The maximum atomic spin moment and maximum gap near the Fermi level of point defects in crystals that contain germanium

The table below lists the maximum atomic spin moment and maximum gap near the Fermi level of 6 point defects in crystals that contain germanium, all calculated with HSE06 in VASP. The crystal structures used here had been relaxed beforehand with a different method, rev-vdW-DF2.

| crystal | crystal structure | defect | max. spin moment of an atom (μB) | max. gap near the Fermi level (eV) |
|---|---|---|---|---|
| GeBi4Te7 | P-3m1 | Ge interstitial, cell of 37 atoms | 0.00 | 0.59 |
| GeSb2Se4 | – | 6.25% As, sheet | 0.10 | 0.23 |
| GeIBr | P3m1 | Br vacancy, cell of 26 atoms | 0.11 | 1.14 |
| Ge4Se3S | Pm | 12.5% Al | 0.18 | 0.34 |
| GeSnS4 | P-3m1 | P-doped, cell of 24 atoms | 0.28 | 0.45 |
| Sc2Ge2Te5 | P-3m1 | H interstitial, cell of 37 atoms | 0.30 | 0.89 |

In this table, the maximum gap near the Fermi level and the maximum atomic spin moment show no clear relation to each other. The maximum atomic spin moment ranges from 0.00 μB for the Ge interstitial in GeBi4Te7 up to 0.30 μB for the H interstitial in Sc2Ge2Te5.